Calculations with VASP at the PBE level furnish the volume per atom and density of the 12 crystals of space group F-43m collected in the following table. Unlike the other columns, the mean atomic mass is fixed by the formula alone and was not calculated.

\begin{tabular}{lrrr}
\hline
crystal & mean atomic mass (u) & volume per atom (Å³) & density (g/cm³) \\
\hline
Na4AlPS4 & 27.8 & 28.2 & 1.64 \\
Si4C3 & 21.2 & 14.7 & 2.40 \\
B5P & 14.2 & 7.3 & 3.20 \\
Na5CuTe4 & 68.9 & 32.1 & 3.56 \\
Si4PI & 45.0 & 18.3 & 4.08 \\
Ga5N & 60.4 & 23.6 & 4.24 \\
La5O & 118.4 & 33.4 & 5.89 \\
HoHgBr4 & 114.2 & 30.9 & 6.14 \\
Cd4Te & 115.4 & 30.6 & 6.25 \\
ZrMoGe4 & 79.6 & 17.9 & 7.38 \\
Au2ReO4 & 92.0 & 16.9 & 9.05 \\
TaPtSe4 & 115.3 & 19.4 & 9.87 \\
\hline
\end{tabular}

No crystal in the table exceeds TaPtSe4 in density (9.87 g/cm³), and none falls below Na4AlPS4 (1.64 g/cm³). The mean atomic mass and the density broadly rise together: where the one is higher, the other is usually higher as well.

The tendency does not hold for La5O and Au2ReO4. Although the mean atomic mass of La5O is higher (118.4 u as against 92.0 u), its density of 5.89 g/cm³ is lower than the 9.05 g/cm³ of Au2ReO4. The atoms of La5O take up more room than those of Au2ReO4, at 33.4 Å³ per atom against 16.9 Å³. That is why La5O is the less dense of the two, even though its atoms are heavier on average. Likewise, Na4AlPS4 has a higher mean atomic mass than B5P (27.8 u and 14.2 u respectively), but the density of Na4AlPS4, at 1.64 g/cm³, is lower than that of B5P, at 3.20 g/cm³. Why should Na4AlPS4 be less dense than B5P when its atoms are heavier? The answer is the volume per atom, 28.2 Å³ for Na4AlPS4 as against 7.3 Å³, which more than offsets the greater mass. Consider Cd4Te and TaPtSe4. Their mean atomic masses are nearly equal, 115.4 u against 115.3 u, whereas their densities, 6.25 g/cm³ against 9.87 g/cm³, are not. For the other crystals the mean density is 6.09 g/cm³, while for the 3 that contain phosphorus it is 2.97 g/cm³.

With PBE, calculated volumes are generally a little larger than measured ones, and the densities correspondingly a little smaller.